# Data set of crystals of space group R-3m that contain sulfur: Fermi velocity and volume per atom

For 8 crystals of space group R-3m that contain sulfur we calculated the Fermi velocity and volume per atom with PBE, using VASP 6.6.1, and collected the results in the table below.

```
crystal  mean Fermi velocity (×10⁵ m/s)  volume per atom (Å³)
YTaS2                             3.914                18.245
ZnHgS2                            4.120                19.120
LuRuS2                            3.945                16.745
NaTiS2                            2.538                18.422
LiTiS2                            3.166                15.972
Cd2TeS                            4.775                24.729
Cu2SO                             4.723                11.874
KTiS2                             1.958                21.143
```

Within this set, there is no clear link between Fermi velocity and volume per atom. Of the crystals listed, Cd2TeS has the largest volume per atom (24.729 Å³) and Cu2SO the smallest (11.874 Å³).